## Change in volume per atom and distance to the site's neighbours across point defects in crystals that contain germanium

The table below lists the change in volume per atom and distance to the site's neighbours of 9 point defects in crystals that contain germanium, calculated with PET-OMAD-S in UPET 0.3.1.

| crystal | crystal structure | defect | change in volume (%) | mean distance to neighbours (Å) |
|---|---|---|---|---|
| Zr5Ge3 | P6_3/mcm | 16.7% Sn | 2.49 | 2.9974 |
| HfTiSi2Ge2 | F222 | 16.7% Sc | 1.08 | 2.8316 |
| Si3Ge2Sn | P3m1 | O-doped, cell of 24 atoms | -0.08 | 2.5773 |
| SiGe2Pb | P-4m2 | 12.5% Ga | -2.34 | 2.4483 |
| Si2Ge2SnC | Cm | 25% Bi | 1.51 | 2.3548 |
| Si2GeSnC2 | P3m1 | 25% Ga | -0.56 | 2.3371 |
| Si4GeC5 | I-4 | In-doped, cell of 40 atoms | 1.71 | 2.1573 |
| GeN2 | Pa-3 | 6.25% F | 1.96 | 2.0241 |
| Si3Ge2C | P3m1 | B-doped, +2.25% biaxial strain in the (0001) plane, cell of 24 atoms | 0.63 | 1.9933 |

Set against the change in volume per atom, the distance to the site's neighbours of these crystals shows no evident trend.